Crystals of space group Fm-3m: formation energy, mean nearest-neighbour distance and net spin moment per atom

We calculated formation energy, mean nearest-neighbour distance and net spin moment per atom for 13 crystals of space group Fm-3m with PBEsol. GPAW was used for all runs. The results are listed below.

| crystal | formation energy (eV/atom) | mean nearest-neighbour distance (Å) | net moment per atom (μB) |
|---|---|---|---|
| Sr2CuWO6 | -2.293 | 2.10 | 0.100 |
| Mg2TaFeO6 | -2.004 | 2.02 | 0.101 |
| Li6CoCl8 | -1.616 | 2.48 | 0.200 |
| HfTiF6 | -3.361 | 2.02 | 0.250 |
| Na2MnF6 | -2.533 | 2.01 | 0.333 |
| CoW3 | 0.244 | 2.66 | 0.342 |
| Cs2MnTlH6 | -0.034 | 2.09 | 0.361 |
| KNa2CoF6 | -2.205 | 2.19 | 0.400 |
| Fe3Si | -0.369 | 2.41 | 1.208 |
| MnFeNi6 | -0.089 | 2.48 | 1.223 |
| TaFe3 | -0.124 | 2.53 | 1.260 |
| Fe3Ge | -0.152 | 2.45 | 1.288 |
| Fe3Sn | 0.039 | 2.57 | 1.531 |

The largest mean nearest-neighbour distance is found for CoW3, with 2.66 Å. The smallest is found for Na2MnF6, with 2.01 Å. Where the mean nearest-neighbour distance is larger, the formation energy is mostly higher too. An exception: Li6CoCl8 has a larger mean nearest-neighbour distance than Cs2MnTlH6 (2.48 Å against 2.09 Å), yet its formation energy of -1.616 eV/atom is lower than the -0.034 eV/atom of Cs2MnTlH6. Sr2CuWO6 and Cs2MnTlH6 have nearly the same mean nearest-neighbour distance, 2.10 Å and 2.09 Å. Their formation energies differ clearly: -2.293 eV/atom against -0.034 eV/atom. The mean nearest-neighbour distance grows at each step down the group in the series Fe3Si 2.41 Å, Fe3Ge 2.45 Å, Fe3Sn 2.57 Å.